The following table gives calculated values of shear modulus and elastic constant C13 for 9 crystals that contain gold. All values were obtained with MACE-MPA-0 in MACE 0.3.16. Calculations of this kind do not establish whether all of these crystals can be made, and some of them exist only on paper.

```json
[
  {"crystal": "LaNi4Au", "structure": "P-6m2", "shear modulus (GPa)": 47.6, "C13 (GPa)": 91},
  {"crystal": "Al7GaAu4", "structure": "R3m", "shear modulus (GPa)": 41.6, "C13 (GPa)": 68},
  {"crystal": "Mg2ZnAu3", "structure": "R-3m", "shear modulus (GPa)": 27.1, "C13 (GPa)": 56},
  {"crystal": "ScAu2BiO4", "structure": "P-3m1", "shear modulus (GPa)": 26.9, "C13 (GPa)": 84},
  {"crystal": "MgInAu2Sn", "structure": "P-6m2", "shear modulus (GPa)": 16.2, "C13 (GPa)": 48},
  {"crystal": "GaAuS2", "structure": "P3m1", "shear modulus (GPa)": 10.9, "C13 (GPa)": 60},
  {"crystal": "In2Au2SnSb", "structure": "P-4m2", "shear modulus (GPa)": 8.6, "C13 (GPa)": 48},
  {"crystal": "GaAuSe2", "structure": "P3m1", "shear modulus (GPa)": 7.5, "C13 (GPa)": 44},
  {"crystal": "InAu2Sn2Sb", "structure": "P-4m2", "shear modulus (GPa)": 7.5, "C13 (GPa)": 51}
]
```

- A higher elastic constant C13 is, for the most part, accompanied by a higher shear modulus.
- InAu2Sn2Sb departs from this tendency. Its elastic constant C13 is higher than that of MgInAu2Sn (51 GPa against 48 GPa), yet its shear modulus is lower (7.5 GPa against 16.2 GPa).
- At the extremes of the table are LaNi4Au, whose elastic constant C13 of 91 GPa is the highest elastic constant C13 listed, and GaAuSe2, whose elastic constant C13 of 44 GPa is the lowest elastic constant C13.